### Table of effective hole mass and minimum direct gap for crystals that contain silicon

Each row gives effective hole mass and minimum direct gap for one of 12 crystals that contain silicon. The numbers were calculated with LDA, using Quantum ESPRESSO. We did not relax the structures again here. They had already been relaxed with PBE.

| crystal | structure | hole mass (mₑ) | minimum direct gap (eV) |
|---|---|---|---|
| ZrSi5N8 | R-3m | 0.630 | 1.455 |
| TiSiC2 | P3m1 | 0.770 | 0.975 |
| ZrSiC2 | R3m | 0.776 | 0.977 |
| Hf2SiGeO8 | I-4 | 1.484 | 4.476 |
| Mg2TiSiO6 | R3 | 1.623 | 3.365 |
| MgSiO3 | R3c | 1.786 | 5.130 |
| SiCO4 | C222_1 | 1.968 | 6.100 |
| HfSi2GeO8 | I-4m2 | 2.083 | 1.215 |
| ZrSiC2 | P3m1 | 2.086 | 0.955 |
| Si2GePbN4O2 | P1 | 2.220 | 1.557 |
| HfSi2SnO8 | I-4m2 | 2.341 | 2.495 |
| SiGe3O8 | C2 | 2.861 | 3.480 |

- Knowing the minimum direct gap tells little about the effective hole mass here.
- 8 crystals in the table contain oxygen. Their mean minimum direct gap is 3.477 eV, compared with 1.091 eV for the remaining ones.
- The minimum direct gap ranges from 0.955 eV for ZrSiC2 (P3m1) to 6.100 eV for SiCO4.